The table below lists the elastic constant C12, density and mean nearest-neighbour distance of 11 crystals of two elements, calculated with WC in GPAW 26.7.0.

```
crystal     structure  C12 (GPa)  density (g/cm³)  mean nearest-neighbour distance (Å)
FePt        CsCl type      255.6            15.05                                 2.62
NbAs           I4_1md      152.8             8.09                                 2.61
Ti3Sn      Cu3Au type      119.4             6.25                                 2.91
HfZn        CsCl type      112.2            11.67                                 2.82
NbZn3      Cu3Au type      100.1             8.21                                 2.74
InAs         wurtzite       43.1             5.61                                 2.63
MgTe         wurtzite       30.9             3.78                                 2.79
LiMg        CsCl type       20.7             1.29                                 2.97
LiBr        rock salt       16.8             3.60                                 2.72
LiI         rock salt       12.9             4.28                                 2.96
Mg2C     antifluorite       -0.3             2.52                                 2.35
```

The data suggest a general tendency: where the density is higher, the elastic constant C12 is usually higher too. One departure from the trend concerns HfZn and NbAs. With 11.67 g/cm³ against 8.09 g/cm³, HfZn has the higher density, but its elastic constant C12 (112.2 GPa) is lower than that of NbAs (152.8 GPa). With an elastic constant C12 of 255.6 GPa, FePt stands at the top of the set. Mg2C stands at the bottom, with -0.3 GPa.